Computed minimum direct gaps for a set of crystals that contain silver

We start with 8 crystals that contain silver. Their minimum direct gaps were calculated with GLLB-SC in GPAW 26.7.0, and the table shows the results. The structures themselves come from an earlier relaxation with PBE, not from the method used for the properties. The mean atomic mass was not obtained from the calculations but simply worked out from each formula.

```
crystal             mean atomic mass (u)  minimum direct gap (eV)
Ag2O3 (Fdd2)                        52.7                     1.51
LiAgGeS3 (P2_1)                     47.3                     2.95
BaZrAg2Te4 (Cmm2)                  119.3                     2.61
GaInAg2S4 (I-4)                     66.1                     1.69
AgBiSe2 (R-3m)                     118.7                     1.41
SrAgOF (P4/nmm)                     57.6                     1.55
Ag6BiSbSe6 (R3)                    103.7                     1.95
AgBr (zinc blende)                  93.9                     2.65
```

The minimum direct gap is largest for LiAgGeS3 (2.95 eV) and smallest for AgBiSe2 (1.41 eV). We looked for a connection between mean atomic mass and minimum direct gap in these data but found none that is clear. Compare BaZrAg2Te4 and AgBiSe2. Their mean atomic mass is very similar, 119.3 u against 118.7 u, while the minimum direct gap is 2.61 eV for BaZrAg2Te4 and 1.41 eV for AgBiSe2.